## Cobalt-doped crystals: maximum gap near the Fermi level, distance to the site's neighbours and change in volume per atom

For 8 cobalt-doped crystals, the maximum gap near the Fermi level, distance to the site's neighbours and change in volume per atom were calculated with r2SCAN+rVV10 in the unnamed plane-wave code and collected in the table below.

```json
[
  {"crystal": "C", "crystal structure": "diamond", "defect": "Co-doped, cell of 54 atoms", "max. gap near the Fermi level (eV)": 2.21, "mean distance to neighbours (Å)": 1.738, "change in volume (%)": 2.590},
  {"crystal": "AlAgO2", "crystal structure": "P6_3/mmc", "defect": "Co-doped, cell of 32 atoms", "max. gap near the Fermi level (eV)": 1.67, "mean distance to neighbours (Å)": 1.921, "change in volume (%)": -0.215},
  {"crystal": "InGaZnO4", "crystal structure": "R3m", "defect": "Co-doped, cell of 28 atoms", "max. gap near the Fermi level (eV)": 1.63, "mean distance to neighbours (Å)": 1.977, "change in volume (%)": -3.510},
  {"crystal": "LiO", "crystal structure": "P6_3/mmc", "defect": "Co-doped, cell of 72 atoms", "max. gap near the Fermi level (eV)": 0.79, "mean distance to neighbours (Å)": 2.077, "change in volume (%)": 0.258},
  {"crystal": "Sb2S3", "crystal structure": "Pnma", "defect": "Co-doped, cell of 40 atoms", "max. gap near the Fermi level (eV)": 0.88, "mean distance to neighbours (Å)": 2.266, "change in volume (%)": -1.127},
  {"crystal": "ZnS", "crystal structure": "P6_3mc", "defect": "Co-doped, cell of 32 atoms", "max. gap near the Fermi level (eV)": 1.66, "mean distance to neighbours (Å)": 2.295, "change in volume (%)": -0.318},
  {"crystal": "Zr3Ni3Sb4", "crystal structure": "I-43d", "defect": "Co-doped, cell of 40 atoms", "max. gap near the Fermi level (eV)": 0.52, "mean distance to neighbours (Å)": 2.623, "change in volume (%)": 0.040},
  {"crystal": "Sb2Te3", "crystal structure": "R-3m", "defect": "Co-doped, cell of 35 atoms", "max. gap near the Fermi level (eV)": 0.22, "mean distance to neighbours (Å)": 2.652, "change in volume (%)": -2.197}
]
```

- In most pairs of crystals, the one with the larger maximum gap near the Fermi level had the smaller distance to the site's neighbours.
- An example that did not follow was Co-doped ZnS against Co-doped LiO. The maximum gap near the Fermi level was 1.66 eV for Co-doped ZnS and 0.79 eV for Co-doped LiO, yet the distance to the site's neighbours of Co-doped ZnS (2.295 Å) was larger than that of Co-doped LiO (2.077 Å).
- The maximum gap near the Fermi level was largest for Co-doped C and smallest for Co-doped Sb2Te3, with values of 2.21 eV and 0.22 eV.
- The mean maximum gap near the Fermi level was 0.54 eV for the 3 crystals that contain antimony and 1.59 eV for the rest.